### Formation energy and transverse speed of sound across crystals that contain molybdenum

This data set contains 9 crystals that contain molybdenum. For each, SevenNet 0.13.0 with SevenNet-l3i5 provides the calculated formation energy and transverse speed of sound.

| crystal | formation energy (eV/atom) | transverse speed of sound (km/s) |
|---|---|---|
| Ti2WMoC4 (C2/m) | -0.492 | 4.032 |
| TiMo3N4 (P2/m) | -0.709 | 3.836 |
| FeNiMo4B4 (C2/m) | -0.501 | 3.721 |
| MoP2 (C2/m) | -0.588 | 3.220 |
| Co2RuMo (P4/mmm) | 0.042 | 2.896 |
| Al2Mo4CN (P-3m1) | -0.258 | 2.812 |
| NbCr2MoN2 (P4mm) | -0.477 | 2.767 |
| NbMo3 (P2/m) | -0.087 | 2.167 |
| NbMo (CsCl type) | -0.143 | 2.127 |

The data show a tendency for the transverse speed of sound to fall as the formation energy rises, so crystals with a higher formation energy mostly show a lower transverse speed of sound. The tendency does not hold for Ti2WMoC4 and MoP2. Although Ti2WMoC4 has a higher formation energy (-0.492 eV/atom, against -0.588 eV/atom for MoP2), its transverse speed of sound of 4.032 km/s is higher than the 3.220 km/s of MoP2. Co2RuMo has the highest formation energy in the table, at 0.042 eV/atom, and TiMo3N4 has the lowest, at -0.709 eV/atom.